The table below lists the minimum direct gap, ionisation energy and electron affinity of 9 films with (010) faces, as calculated with rSCAN in VASP. Prior to these calculations, each crystal structure was relaxed with r2SCAN.

| crystal | crystal structure | film | minimum direct gap (eV) | ionisation energy (eV) | electron affinity (eV) |
|---|---|---|---|---|---|
| HfTiO4(010) | P2_12_12 | 10.1 Å | 3.165 | 7.10 | 3.941 |
| HfSiO4(010) | Cmmm | 13.1 Å | 2.185 | 7.57 | 5.381 |
| Al4As3P(010) | Cm | 9.9 Å | 2.173 | 5.83 | 3.813 |
| Nb2O5(010) | Pmmn | 19.3 Å | 2.155 | 6.14 | 4.581 |
| K4HfCS6(010) | Imm2 | 11.3 Å | 2.113 | 5.15 | 3.087 |
| Sr3P4(010) | Fdd2 | 4.3 Å | 1.575 | 3.36 | 1.786 |
| Si3Sn(010) | Fmm2 | 9.6 Å, H-capped | 1.156 | 4.70 | 3.752 |
| ZnHg2Te3(010) | Imm2 | 20.6 Å | 0.650 | 5.21 | 4.560 |
| In3SbP2(010) | Imm2 | 19.3 Å | 0.605 | 4.83 | 4.227 |

On the whole, a larger electron affinity is accompanied by a higher ionisation energy, though some exceptions occur. The trend does not hold for ZnHg2Te3(010) and HfTiO4(010): although ZnHg2Te3(010) has the larger electron affinity of the two (4.560 eV against 3.941 eV), its ionisation energy of 5.21 eV is lower than the 7.10 eV of HfTiO4(010). The 3 crystals that contain oxygen have a mean electron affinity of 4.634 eV, whereas the mean for the others is 3.538 eV.